Maximum atomic spin moment and density of states near the Fermi level across films with (110) faces

The table lists maximum atomic spin moment and density of states near the Fermi level for 14 films with (110) faces. All values were calculated with PW91 in SIESTA. All crystal structures had been relaxed with PBEsol before these calculations.

```
crystal         crystal structure                    film  max. spin moment of an atom (μB)  DOS within 0.2 eV of the Fermi level (states/eV per atom)
MnFeNiPd(110)                P4mm                   7.6 Å                               4.2                                                      0.727
MnRh2Ge(110)              Heusler                   6.4 Å                               4.2                                                      0.720
MnRh(110)               CsCl type                   8.5 Å                               3.9                                                      1.035
Mn2CoNi(110)               P4/mmm                   6.1 Å                               3.6                                                      1.106
TiMnCo2(110)                    –  8 Å, Mn at the surface                               3.6                                                      0.780
MnCoNi2B2(110)               Fmm2                   7.2 Å                               3.5                                                      0.721
Fe2CoRh(110)               P4/mmm                   6.1 Å                               3.1                                                      0.677
FeNi(110)                  P4/mmm                  10.5 Å                               3.0                                                      0.835
FeCoNi2(110)                 Pmmm                   6.0 Å                               2.9                                                      0.947
InFeCo2(110)              Heusler                   4.2 Å                               2.7                                                      1.222
Fe3Co(110)                 P4/mmm                   4.0 Å                               2.7                                                      0.958
CoNiPt2(110)                 Pmmm                   4.3 Å                               2.0                                                      1.504
TiTaO4(110)                I4_1md                   4.7 Å                               0.7                                                      0.409
TiGaCo2(110)                    –  8 Å, Ga at the surface                               0.5                                                      0.813
```

The density of states near the Fermi level ranges from 0.409 states/eV per atom for TiTaO4(110) to 1.504 states/eV per atom for CoNiPt2(110). Here the density of states near the Fermi level of a crystal does not help to predict its maximum atomic spin moment. Of the crystals, 3 contain titanium. Their mean density of states near the Fermi level is 0.667 states/eV per atom, against 0.950 states/eV per atom for the others.